The table lists the density and volume per atom of 12 crystals of space group R-3m. All values were calculated with PBE+D3(BJ) in VASP.

| crystal | density (g/cm³) | volume per atom (Å³) |
|---|---|---|
| PbO2 | 9.71 | 13.64 |
| WS2 | 7.93 | 17.30 |
| Bi2Te3 | 7.91 | 33.62 |
| CoO | 6.75 | 9.22 |
| TiTe2 | 6.43 | 26.08 |
| CdF2 | 6.23 | 13.36 |
| BaH4 | 3.74 | 12.55 |
| S | 3.31 | 16.08 |
| MnCl2 | 3.10 | 22.48 |
| BeF | 2.61 | 8.92 |
| B | 2.54 | 7.08 |
| K | 0.83 | 78.05 |

The highest density in the table is that of PbO2, 9.71 g/cm³. The lowest is that of K, 0.83 g/cm³. The density shows no clear trend with the volume per atom. Density is the mean atomic mass divided by the volume per atom. With mass in u and volume in Å³, multiplying by 1.6605 gives g/cm³.